These are calculated values, not measured ones: density and lattice parameter a for 7 crystals of space group P4/nmm, computed with rVV10 using VASP. The mean atomic mass column needs no calculation, since it is fixed by the formula.

\begin{tabular}{lrrr}
\hline
crystal & mean atomic mass (u) & density (g/cm³) & a (Å) \\
\hline
PbO & 111.6 & 8.89 & 4.0878 \\
SnO & 67.4 & 5.98 & 3.8925 \\
Mn2Sb & 77.2 & 7.64 & 4.0066 \\
CdSnO2 & 65.8 & 6.38 & 4.1046 \\
GeO & 44.3 & 4.90 & 3.6587 \\
Pb2SeS & 131.4 & 7.51 & 4.3453 \\
Hf2Sb & 159.6 & 11.70 & 4.1349 \\
\hline
\end{tabular}

There is a tendency for the mean atomic mass to be higher where the lattice parameter a is larger. CdSnO2 and Mn2Sb go against this: the lattice parameter a of CdSnO2 is larger (4.1046 Å against 4.0066 Å), yet its mean atomic mass is lower (65.8 u against 77.2 u).

Replacing one element by the next one down its group increases the lattice parameter a at each step: GeO 3.6587 Å, SnO 3.8925 Å, PbO 4.0878 Å. The extremes of the lattice parameter a are Pb2SeS at 4.3453 Å and GeO at 3.6587 Å. For the 4 crystals that contain oxygen, the mean lattice parameter a comes to 3.9359 Å, compared with 4.1623 Å for all other entries.